Calculated electron affinity, ionisation energy and minimum direct gap of films that contain titanium

This table gives the electron affinity, ionisation energy and minimum direct gap of 13 films that contain titanium. All values were calculated with LDA using CP2K. Before these calculations, I relaxed all structures with PBE.

```
crystal	crystal structure	film	electron affinity (eV)	ionisation energy (eV)	minimum direct gap (eV)
La2MgTiO6(010)	P2_1/c	8.5 Å	3.114	6.1	3.005
MgTi2O5(001)	Cmcm	5.1 Å	3.720	6.3	2.964
TiO2(001)	Pnma	18.1 Å	4.489	6.8	2.536
ZrTiPb2O6(010)	Amm2	12.0 Å	3.340	5.7	2.414
ZrTiO4(001)	P2/c	7.7 Å	4.182	6.5	2.331
MgTiO3(001)	C2/m	11.8 Å	6.101	8.4	2.280
TiGeO4(100)	Cmmm	6.5 Å	5.809	8.1	2.271
KLaTi2O6(100)	I-42m	8.3 Å	4.105	6.3	2.156
TiSnPb2O6(010)	Amm2	16.0 Å	3.740	5.7	2.010
Ti3S2O4(001)	–	9 Å, S at the surface	5.670	6.2	0.634
TiSnS4(110)	Imma	7.6 Å	5.797	6.3	0.507
TiSiC2(10-10)	P6_3mc	14.0 Å	4.571	5.0	0.480
TiSiO4(010)	Cmmm	9.5 Å	7.387	7.8	0.442
```

La2MgTiO6(010) has the largest minimum direct gap in the table, at 3.005 eV, while the smallest minimum direct gap, 0.442 eV, belongs to TiSiO4(010). As a rule, though with some exceptions, I find a smaller minimum direct gap for crystals whose electron affinity is larger. This does not hold for MgTiO3(001) and TiSiC2(10-10). Although the electron affinity of MgTiO3(001) is larger (6.101 eV compared with 4.571 eV), its minimum direct gap of 2.280 eV is larger than the 0.480 eV of TiSiC2(10-10). For TiO2(001) and TiSiC2(10-10) I obtain nearly equal electron affinities (4.489 eV and 4.571 eV) but distinctly different minimum direct gaps, namely 2.536 eV and 0.480 eV.